This memo covers 10 films with (11-20) faces. Their ionisation energy, minimum direct gap and electron affinity were calculated with GPAW using r2SCAN, and the results are tabulated below. Structural relaxation was carried out separately, with PBEsol, prior to these calculations.

```
crystal            crystal structure                    film  ionisation energy (eV)  minimum direct gap (eV)  electron affinity (eV)
Y2H2C(11-20)                   P-3m1                   3.6 Å                   2.598                      1.2                     1.5
CdSnTeSe(11-20)                  R3m                   4.3 Å                   5.259                      2.2                     3.5
Ga3AsP2(11-20)                  P3m1                   3.9 Å                   5.719                      2.3                     3.7
LiInS2(11-20)                      –   8 Å, S at the surface                   6.685                      3.0                     3.7
Li2In2TeS3(11-20)                  –  8 Å, Te at the surface                   6.096                      2.3                     3.8
Ga3SbAs2(11-20)                 P3m1                   8.2 Å                   5.037                      1.4                     3.9
GeTe(11-20)                      R3m                  12.5 Å                   4.754                      0.7                     4.0
Al2GaSb3(11-20)                    –  9 Å, Sb at the surface                   4.994                      1.3                     4.1
Al2GaAs2P(11-20)                P3m1                   7.9 Å                   5.626                      1.7                     4.2
Al2GaAsP2(11-20)                P3m1                   5.9 Å                   5.707                      0.7                     5.1
```

Crystals whose minimum direct gap is larger mostly show a higher ionisation energy as well. This does not hold for every pair. Ga3SbAs2(11-20) has the larger minimum direct gap (1.4 eV against 0.7 eV for Al2GaAsP2(11-20)), yet its ionisation energy is lower: 5.037 eV against 5.707 eV.